Maximum shift of a host atom, outward shift of the neighbours and defect formation energy in a set of point defects in crystals that contain silicon

I used VASP with LAK to calculate the maximum shift of a host atom, outward shift of the neighbours and defect formation energy of 6 point defects in crystals that contain silicon, and the table lists the results.

<table>
<tr><th>crystal</th><th>crystal structure</th><th>defect</th><th>max. shift of a host atom (Å)</th><th>mean outward shift of neighbours (Å)</th><th>defect formation energy (eV)</th></tr>
<tr><td>Si3Ge4Sn</td><td>P-43m</td><td>Sn vacancy, cell of 31 atoms</td><td>0.2</td><td>-0.2</td><td>3.02</td></tr>
<tr><td>Si5Ge4Sn3</td><td>P3m1</td><td>Ge-on-Sn antisite (site 3 of 3), cell of 36 atoms</td><td>0.1</td><td>-0.1</td><td>-0.36</td></tr>
<tr><td>Al2Si</td><td>CdI2 type</td><td>Si vacancy, cell of 26 atoms</td><td>0.3</td><td>-0.1</td><td>0.12</td></tr>
<tr><td>SiGe3</td><td>P-6m2</td><td>Ge vacancy (site 3 of 3), cell of 31 atoms</td><td>0.2</td><td>-0.1</td><td>2.67</td></tr>
<tr><td>Si3Ge5</td><td>P-43m</td><td>Si-on-Ge antisite (next to 4 Ge), cell of 32 atoms</td><td>0.0</td><td>0.0</td><td>-0.03</td></tr>
<tr><td>Mg2Si</td><td>antifluorite</td><td>Si vacancy, cell of 47 atoms</td><td>0.0</td><td>0.0</td><td>3.02</td></tr>
</table>

A larger maximum shift of a host atom usually goes with a smaller outward shift of the neighbours in this table. Compared with the Sn vacancy in Si3Ge4Sn, the Si vacancy in Al2Si has a larger maximum shift of a host atom, 0.3 Å against 0.2 Å. Its outward shift of the neighbours, however, is larger: -0.1 Å for the Si vacancy in Al2Si and -0.2 Å for the Sn vacancy in Si3Ge4Sn.